**Lattice parameter c, mean nearest-neighbour distance and lattice parameter b of crystals of space group P2/m**

What we had here were 7 crystals of space group P2/m, and for each of them we calculated the lattice parameter c, mean nearest-neighbour distance and lattice parameter b with CHGNet 0.3.0+D3(BJ), using the chgnet package.

```json
[
  {"crystal": "TiGe3O8", "c (Å)": 9.0086, "mean nearest-neighbour distance (Å)": 1.906, "b (Å)": 2.91},
  {"crystal": "HfGe3O8", "c (Å)": 9.0945, "mean nearest-neighbour distance (Å)": 1.925, "b (Å)": 2.99},
  {"crystal": "Ge3SnO8", "c (Å)": 9.1109, "mean nearest-neighbour distance (Å)": 1.926, "b (Å)": 2.99},
  {"crystal": "ZrHfMo2O8", "c (Å)": 6.1847, "mean nearest-neighbour distance (Å)": 2.170, "b (Å)": 3.57},
  {"crystal": "HfTiS4", "c (Å)": 6.0339, "mean nearest-neighbour distance (Å)": 2.445, "b (Å)": 3.48},
  {"crystal": "MgZnCl4", "c (Å)": 6.1263, "mean nearest-neighbour distance (Å)": 2.481, "b (Å)": 3.61},
  {"crystal": "ZrSnS4", "c (Å)": 6.3597, "mean nearest-neighbour distance (Å)": 2.564, "b (Å)": 3.66}
]
```

When we lined up lattice parameter b against mean nearest-neighbour distance, the crystals with a larger lattice parameter b mostly had a larger mean nearest-neighbour distance too, though not in every case. One exception was ZrHfMo2O8 against HfTiS4. ZrHfMo2O8 had the larger lattice parameter b (3.57 Å against 3.48 Å), yet its mean nearest-neighbour distance was smaller, 2.170 Å against 2.445 Å. For lattice parameter b, the range ran from 2.91 Å for TiGe3O8 up to 3.66 Å for ZrSnS4.